**Effective electron mass, effective hole mass and band gap of crystals of three elements**

Below you'll find effective electron mass, effective hole mass and band gap of 10 crystals of three elements, as calculated with PBE+D3(BJ) in VASP. Before these runs, all structures were relaxed with r2SCAN. Unlike the other columns, the mean atomic mass follows from the formula alone.

| crystal | structure | mean atomic mass (u) | electron mass (mₑ) | hole mass (mₑ) | band gap (eV) |
|---|---|---|---|---|---|
| Ca3ZnF8 | Pm-3m | 28 | 0.6 | 2.987 | 5.14 |
| CaZn3F8 | Pm-3m | 32 | 0.4 | 2.190 | 3.86 |
| AlInS3 | Cc | 48 | 0.3 | 1.378 | 1.73 |
| Ge4Se7S | C2 | 73 | 1.2 | 0.499 | 1.75 |
| Al3AsP2 | P3m1 | 36 | 0.3 | 0.314 | 1.37 |
| Al2AsP | R3m | 40 | 0.3 | 0.291 | 1.38 |
| Ga2HgSe4 | I-4 | 94 | 0.1 | 0.247 | 1.00 |
| Al4Sb3As | R3m | 69 | 0.1 | 0.185 | 0.44 |
| CsPbBr3 | cubic perovskite | 116 | 0.2 | 0.161 | 1.67 |
| CsPbI3 | cubic perovskite | 144 | 0.2 | 0.141 | 1.40 |

Crystals with a larger effective hole mass mostly have a lower mean atomic mass, though not in every case. Compare AlInS3 with Al3AsP2: AlInS3 has the larger effective hole mass, 1.378 mₑ against 0.314 mₑ, while its mean atomic mass of 48 u is higher than the 36 u of Al3AsP2. The largest effective hole mass in the table belongs to Ca3ZnF8 at 2.987 mₑ, and the smallest to CsPbI3 at 0.141 mₑ.